## Table of elastic constant C44, density and elastic constant C11 for crystals that contain oxygen

The table lists elastic constant C44, density and elastic constant C11 for 14 crystals that contain oxygen, all calculated at the MACE-MPA-0+D3(BJ) level with MACE.

```
crystal              C44 (GPa)  density (g/cm³)  C11 (GPa)
Mg4ZnO5 (I4/mmm)        123.20              4.3     319.22
Mg2SiGeO6 (R3)           94.74              4.4     384.86
MgGeO3 (R-3c)            52.99              4.4     258.61
YIO (P4/nmm)              6.35              5.4     123.57
Y2AlGaO6 (R-3)           81.58              5.8     271.77
ScGa2InO6 (R3)           68.53              6.0     307.51
Ta2W2O11 (R-3m)           0.01              6.1     132.77
Cu3AgO2 (R-3m)            1.15              6.6     108.65
AlIn3O6 (R3)             76.50              6.6     309.51
BaLaGaO4 (I4mm)          52.89              6.8     203.24
LaScAlBiO6 (R3)          79.71              7.0     283.20
BaSr2Hf3O9 (P4/mmm)      85.93              7.7     337.74
PbGeO3 (R32)             39.89              8.3     189.46
Hf3SnO8 (P-43m)          21.05              9.8     389.74
```

Of all entries, Hf3SnO8 has the highest elastic constant C11 (389.74 GPa) and Cu3AgO2 the lowest (108.65 GPa). Broadly, where the elastic constant C44 is higher, the elastic constant C11 is higher too. Not every pair fits. Y2AlGaO6 has 81.58 GPa for the elastic constant C44 and Hf3SnO8 has 21.05 GPa, but the elastic constant C11 of Y2AlGaO6 (271.77 GPa) is lower than that of Hf3SnO8 (389.74 GPa). Calculations of this kind do not show whether all of these crystals can be made. Some exist only on paper.